### Calculated ionisation energy, electron affinity and minimum direct gap for films that contain gallium

Let's start with the table. It has 12 films that contain gallium, and the ionisation energy, electron affinity and minimum direct gap for each come from calculations with PW91 in GPAW. One thing to keep in mind: the structures were relaxed beforehand with a different method, PBEsol.

| crystal | crystal structure | film | ionisation energy (eV) | electron affinity (eV) | minimum direct gap (eV) |
|---|---|---|---|---|---|
| GaInSb2(11-20) | P3m1 | 8.9 Å | 4.80 | 3.9 | 1.1 |
| GaSb(10-10) | wurtzite | 14.9 Å | 4.46 | 4.0 | 0.6 |
| Ga2PN(100) | Pmn2_1 | 3.5 Å | 5.57 | 2.8 | 2.9 |
| Ga5InN6(10-10) | P31m | 14.6 Å | 6.06 | 4.5 | 1.6 |
| LiGaO2(100) | Pna2_1 | 13.5 Å | 5.74 | 3.7 | 2.1 |
| Al3GaSb3P(010) | Cm | 4.2 Å | 5.07 | 3.5 | 1.7 |
| Ga3As2N(100) | Imm2 | 3.7 Å | 5.37 | 3.3 | 2.3 |
| AlGaO3(11-20) | R-3 | 7.3 Å | 7.15 | 4.9 | 2.3 |
| GaAlP2(010) | Pmc2_1 | 13.3 Å | 5.48 | 3.8 | 1.6 |
| GaInSbP(11-20) | R3m | 4.2 Å | 5.09 | 3.5 | 1.7 |
| GaPO4(100) | I-4 | 9.9 Å | 8.56 | 5.2 | 3.3 |
| ScAlGaN3(110) | I4mm | 4.3 Å | 4.23 | 2.9 | 1.3 |

So ionisation energy and minimum direct gap tend to rise together, and a higher ionisation energy generally means a larger minimum direct gap. Against the trend, Ga5InN6(10-10) has a higher ionisation energy than Ga3As2N(100), 6.06 eV against 5.37 eV, and a minimum direct gap that is smaller, 1.6 eV against 2.3 eV. For Ga2PN(100) and GaAlP2(010) the ionisation energy hardly differs (5.57 eV and 5.48 eV), while the minimum direct gap clearly does (2.9 eV and 1.6 eV).